For this report I calculated the change in volume per atom, substitution energy and distance to the site's neighbours of 10 lead-doped crystals with r2SCAN, using the unnamed code, and the results are collected in the table.

| crystal | crystal structure | defect | change in volume (%) | substitution energy (eV) | mean distance to neighbours (Å) |
|---|---|---|---|---|---|
| Y5Si3 | P6_3/mcm | Pb-doped, cell of 32 atoms | 1.5 | 0.3 | 3.288 |
| MgSc | CsCl type | Pb-doped, cell of 32 atoms | -0.3 | -1.3 | 3.138 |
| Ti2TaVSi4 | Pmm2 | Pb-doped, cell of 32 atoms | 4.0 | 3.0 | 2.954 |
| AlGaIn3Sb5 | R3m | Pb-doped, cell of 40 atoms | 1.0 | 1.1 | 2.936 |
| NbSiAs | P4/nmm | Pb-doped, cell of 24 atoms | 2.3 | 1.9 | 2.934 |
| Cs3Sb2Br9 | P-3m1 | Pb-doped, cell of 28 atoms | 0.1 | -0.1 | 2.930 |
| Al4Ga2Sb5As | P3m1 | Pb-doped, cell of 48 atoms | 1.6 | 1.5 | 2.906 |
| Al4Ga3P7 | R3m | Pb-doped, cell of 42 atoms | 2.1 | 2.4 | 2.667 |
| Ta2VC3 | Immm | Pb-doped, cell of 30 atoms | 2.7 | 8.2 | 2.321 |
| Sr2NbAlO6 | Fm-3m | Pb-doped, cell of 40 atoms | 5.6 | 9.1 | 2.177 |

When I compared the substitution energy with the distance to the site's neighbours, a higher substitution energy was most of the time linked to a smaller distance to the site's neighbours. An example that breaks the pattern is Pb-doped Ti2TaVSi4 compared with Pb-doped Cs3Sb2Br9. Its substitution energy (3.0 eV) is higher than that of Pb-doped Cs3Sb2Br9 (-0.1 eV), and still its distance to the site's neighbours (2.954 Å) is larger than the 2.930 Å of Pb-doped Cs3Sb2Br9. The mean distance to the site's neighbours is 3.059 Å among the 3 crystals that contain silicon and 2.725 Å among those that do not. Of all the crystals in the table, Pb-doped Y5Si3 has the largest distance to the site's neighbours (3.288 Å) and Pb-doped Sr2NbAlO6 the smallest (2.177 Å).

I treated the defects as neutral, and the defect energies are given for exchange of atoms with the pure elements.